## The defect formation energy and gap between filled and empty levels of point defects in crystals that contain selenium as calculated

Below are 12 point defects in crystals that contain selenium with their defect formation energy and gap between filled and empty levels. All values are calculated, with PBEsol in the unnamed plane-wave code.

```
crystal      crystal structure                                                               defect  defect formation energy (eV)  gap between filled and empty levels (eV)
WTeSe                        –                           Se-on-Te antisite, sheet, cell of 36 atoms                          −0.8                                       1.4
MgCdSeS                   Pmm2                                   S-on-Se antisite, cell of 32 atoms                          −0.3                                       1.6
Sr2ZrCu2Se5               C2/m                                         Cu vacancy, cell of 29 atoms                           0.6                                       0.0
Mg2Zn4Te5Se               P3m1                    Zn-on-Mg antisite (site 1 of 2), cell of 36 atoms                           0.8                                       0.8
Sb4Te5Se                    Cm                           Te vacancy (site 1 of 5), cell of 29 atoms                           1.3                                       0.2
CdSn4Se5                  I4/m                 Se vacancy (next to 1 Cd and 5 Sn), cell of 29 atoms                           1.8                                       0.1
MnBi2Se4                  C2/m                           Se vacancy (site 3 of 4), cell of 27 atoms                           1.9                                       0.1
GaCuHg2Se4               I-42m                                         Se vacancy, cell of 31 atoms                           2.1                                       0.1
Cd3SeS2                   P3m1                            S vacancy (site 1 of 2), cell of 53 atoms                           2.9                                       1.0
ZnIn2Se4                   I-4  Zn vacancy, −1% biaxial strain in the (001) plane, cell of 34 atoms                           3.2                                       0.0
Zn5Se2S3                   R3m                            S vacancy (site 1 of 3), cell of 29 atoms                           3.7                                       1.5
TaCu3Se4                 P-43m                                         Se vacancy, cell of 31 atoms                           3.9                                       1.3
```

The defect formation energy ranges from −0.8 eV for the Se-on-Te antisite in WTeSe to 3.9 eV for the Se vacancy in TaCu3Se4. Sorting the crystals by gap between filled and empty levels does not bring their defect formation energy into any recognisable order. The 3 crystals that contain tellurium have a mean defect formation energy of 0.4 eV, the others one of 2.2 eV. The defects are neutral, and their energies are for atoms exchanged with the pure elements.